### Calculated minimum optical phonon frequency and maximum zone-centre phonon frequency without LO shift for crystals of space group P3m1

We calculate the minimum optical phonon frequency and maximum zone-centre phonon frequency without LO shift of 7 crystals of space group P3m1 with PET-OMAD-S in UPET 0.3.1 and collect the values in the table below.

| crystal | min. optical phonon at Γ (cm⁻¹) | max. phonon at Γ, no LO shift (cm⁻¹) |
|---|---|---|
| CdSnTeSe | 43.20 | 147.6 |
| Mg3ZnHg2Se6 | 15.11 | 302.0 |
| LaAlP2 | −33.44 | 402.2 |
| TaWMoN3 | 97.63 | 541.5 |
| HfTaNb2C2 | 47.97 | 626.9 |
| VWCO | 66.35 | 778.0 |
| CaGaGeH | 143.36 | 1177.5 |

The table shows a tendency for the maximum zone-centre phonon frequency without LO shift to increase with the minimum optical phonon frequency. CdSnTeSe breaks the pattern relative to LaAlP2. Its minimum optical phonon frequency is higher (43.20 cm⁻¹ against −33.44 cm⁻¹), and still its maximum zone-centre phonon frequency without LO shift is lower (147.6 cm⁻¹ against 402.2 cm⁻¹). The minimum optical phonon frequency ranges from −33.44 cm⁻¹ for LaAlP2 to 143.36 cm⁻¹ for CaGaGeH. The table lists imaginary frequencies as negative numbers. Any negative value therefore tells us that the structure is unstable as given.